Computed minimum direct gap and effective electron mass across single layers

We report the minimum direct gap and effective electron mass of 14 single layers. The values were obtained from rev-vdW-DF2 calculations in Quantum ESPRESSO.

| crystal | minimum direct gap (eV) | electron mass (mₑ) |
|---|---|---|
| BN | 4.731 | 0.96 |
| TlGeF3 | 4.373 | 0.93 |
| As3H5O10 | 3.325 | 0.71 |
| Al2InTlBr8 | 2.378 | 0.58 |
| WMoO6 | 2.140 | 0.50 |
| MgCl2 | 5.937 | 0.41 |
| In2BrCl | 2.461 | 0.34 |
| InSiTe3 | 0.845 | 0.34 |
| WS2 | 1.885 | 0.32 |
| WMo3O12 | 2.070 | 0.30 |
| AlIn2Se3 | 1.985 | 0.20 |
| CdPSe3 | 1.564 | 0.17 |
| Bi2Se3 | 1.289 | 0.11 |
| Ge2BiSb3Te8 | 0.577 | 0.09 |

The effective electron mass mostly increases with the minimum direct gap, so a larger minimum direct gap usually means a larger effective electron mass. AlIn2Se3 and InSiTe3 run against this tendency. AlIn2Se3 has the larger minimum direct gap of the two (1.985 eV against 0.845 eV), yet its effective electron mass is smaller (0.20 mₑ against 0.34 mₑ). For the 3 crystals that contain selenium, the mean effective electron mass is 0.16 mₑ. The remaining crystals average 0.50 mₑ.